### Exercise: comparing shear modulus and Drude plasma energy across crystals of space group R-3m

The table below lists the shear modulus and Drude plasma energy of 9 crystals of space group R-3m, all calculated with PBE in VASP 6.6.1.

| crystal | shear modulus (GPa) | Drude plasma energy (eV) |
|---|---|---|
| Bi | 11 | 2.2 |
| AlAg | 21 | 7.4 |
| TaMoSi2 | 41 | 5.0 |
| ZrMoSi2 | 43 | 3.7 |
| Al2PN | 44 | 5.7 |
| TiTaSi2 | 47 | 4.4 |
| ZrTaSi2 | 57 | 4.3 |
| AlNi | 61 | 5.6 |
| NbAlC2 | 128 | 4.8 |

Comparing the shear modulus and the Drude plasma energy column, we find no clear trend between them. Of the crystals in the table, AlAg has the highest Drude plasma energy, 7.4 eV, and Bi the lowest, 2.2 eV. Of the crystals in the table, 4 contain aluminium. Their mean Drude plasma energy is 5.9 eV, compared with 3.9 eV for all the others.